Calculations with PW91, performed in SIESTA 5.4.2, provide the minimum optical phonon frequency and band gap of 12 crystals of space group P-3m1, which are shown in the table.

| crystal | min. optical phonon at Γ (cm⁻¹) | band gap (eV) |
|---|---|---|
| KAgBr2 | 56.4 | 2.365 |
| MgHg2N2 | 60.7 | 0.000 |
| Y2InN3 | 88.8 | 1.313 |
| YSc2N3 | 146.4 | 0.000 |
| Mg3As2 | 99.8 | 0.835 |
| KAgCl2 | 62.6 | 2.755 |
| Mg2CdSb2 | 61.9 | 0.000 |
| Si2Ge | 79.9 | 0.644 |
| Mg3P2 | 168.0 | 1.252 |
| Ca2HN | 179.3 | 1.760 |
| Mg3Sb2 | 69.8 | 0.210 |
| Mg3Bi2 | 49.5 | 0.000 |

In the series Mg3P2 1.252 eV, Mg3As2 0.835 eV, Mg3Sb2 0.210 eV, Mg3Bi2 0.000 eV, only one element changes, moving down a group of the periodic table, and the band gap falls at each step. Knowing the minimum optical phonon frequency of a crystal in this table does not allow a reliable guess at its band gap. Grouping the table shows a difference in band gap: a mean of 0.383 eV for the 6 crystals that contain magnesium, and 1.473 eV for the rest. A similar minimum optical phonon frequency does not guarantee a similar band gap. For KAgCl2 the two values are 62.6 cm⁻¹ and 2.755 eV, and for Mg2CdSb2 they are 61.9 cm⁻¹ and 0.000 eV.

Measured band gaps are usually larger than those calculated with PW91.